The values in the table are not measured but calculated: outward shift of the neighbours and defect formation energy for 18 point defects in crystals that contain indium, obtained with PBE in VASP.

| crystal | crystal structure | defect | mean outward shift of neighbours (Å) | defect formation energy (eV) |
|---|---|---|---|---|
| AlIn3O6 | R3 | Al vacancy, cell of 39 atoms | 0.24 | 12.1 |
| Sc6InN7 | Immm | Sc vacancy (site 3 of 3), cell of 27 atoms | 0.15 | 9.0 |
| YSc2InN4 | I-4m2 | Y vacancy, cell of 31 atoms | 0.08 | 8.6 |
| AlInO3 | P6_3/mmc | In vacancy, cell of 29 atoms | 0.23 | 8.2 |
| AlGa2InO6 | Cm | O vacancy (next to 2 Al and 1 Ga), cell of 29 atoms | 0.09 | 4.5 |
| Al3Ga2InN6 | Cm | N vacancy (site 2 of 6), cell of 35 atoms | 0.01 | 4.4 |
| AlGaIn2O6 | R3 | In-on-Al antisite, cell of 40 atoms | 0.17 | 4.1 |
| ScAl2InN4 | R3m | N vacancy (next to 3 Al and 3 Sc), cell of 31 atoms | 0.05 | 4.0 |
| InPS4 | I-4 | In vacancy, cell of 29 atoms | 0.36 | 3.9 |
| GaIn3As3P | Amm2 | As vacancy (next to 2 Ga and 2 In), cell of 31 atoms | −0.04 | 2.7 |
| YSc3In2N6 | Pmm2 | N vacancy (site 5 of 6), cell of 23 atoms | 0.01 | 2.1 |
| AlInAsP | R3m | P-on-In antisite, cell of 28 atoms | −0.06 | 1.5 |
| In3SbP2 | C222 | In-on-P antisite (site 3 of 3), cell of 24 atoms | 0.19 | 1.5 |
| AlGa3In2N6 | Pm | In-on-Ga antisite (site 1 of 3), cell of 24 atoms | 0.13 | 1.3 |
| Mg2In3Ag3 | P-6m2 | Mg vacancy (site 1 of 2), cell of 23 atoms | −0.03 | 0.1 |
| ZnInAg6 | P4/mmm | Zn-on-In antisite, cell of 32 atoms | −0.05 | 0.1 |
| GaIn3Sb2As2 | P-4m2 | Ga-on-In antisite (next to 4 As), cell of 32 atoms | −0.13 | 0.0 |
| ScAlInN3 | P3m1 | Al-on-In antisite, cell of 24 atoms | −0.11 | −2.5 |

If we order the crystals by outward shift of the neighbours, the defect formation energy mostly increases along the list as well. A case that runs against it is the In-on-P antisite in In3SbP2, whose outward shift of the neighbours of 0.19 Å exceeds the 0.01 Å of the N vacancy in Al3Ga2InN6, while its defect formation energy of 1.5 eV is lower than the value for the N vacancy in Al3Ga2InN6, 4.4 eV. Splitting the table helps: the 3 crystals that contain arsenic average −0.08 Å in outward shift of the neighbours, while the others average 0.10 Å. The defects are neutral, and their energies are for atoms exchanged with the pure elements.